Minimum direct gaps of crystals that contain molybdenum

We calculated the minimum direct gaps of 16 crystals that contain molybdenum. The method was LDA, and the program was GPAW 26.7.0. The atomic positions and cells had been relaxed with r2SCAN+D3(BJ) before these runs. Unlike the other columns, the mean atomic mass follows directly from the formula.

\begin{tabular}{lrrr}
\hline
crystal & structure & minimum direct gap (eV) & mean atomic mass (u) \\
\hline
MoS2 & R3m & 1.7 & 53.36 \\
Mo2SeS3 & P2\_1/m & 1.4 & 61.18 \\
WMo2S6 & P-6m2 & 1.5 & 63.12 \\
WMoS4 & Cm & 1.6 & 68.01 \\
WMoSeS3 & Cm & 1.6 & 75.82 \\
Mo2Se3S & P2/m & 1.2 & 76.81 \\
WMoSe2S2 & P-6m2 & 0.6 & 83.64 \\
WMoSe2S2 & P-3m1 & 1.3 & 83.64 \\
WMoSe2S2 & P3m1 & 1.4 & 83.64 \\
MoSe2 & R3m & 1.5 & 84.63 \\
MoTeS & P6\_3mc & 1.4 & 85.20 \\
WMoSe4 & Pmma & 1.2 & 99.28 \\
MoTeSe & Pnma & 1.0 & 100.84 \\
Mo4Te6SeS & Pm & 0.7 & 105.04 \\
W2Mo2Te5S3 & Pm & 0.9 & 107.81 \\
MoTe4Br & P-1 & 0.8 & 114.38 \\
\hline
\end{tabular}

Of all crystals here, MoS2 has the largest minimum direct gap. Its value is 1.7 eV. The smallest minimum direct gap belongs to WMoSe2S2 (P-6m2), with 0.6 eV. In most cases, a crystal with a larger minimum direct gap has a lower mean atomic mass. This is a tendency, not a law. Compare MoSe2 and Mo2Se3S: minimum direct gap 1.5 eV and 1.2 eV, mean atomic mass 84.63 u and 76.81 u. Here the crystal with the larger minimum direct gap has the higher mean atomic mass, against the trend. WMoSe4 and WMoSe2S2 (P-6m2) also break the trend. The minimum direct gap of WMoSe4 is larger, at 1.2 eV against 0.6 eV. But the mean atomic mass of WMoSe4 is higher, at 99.28 u against 83.64 u.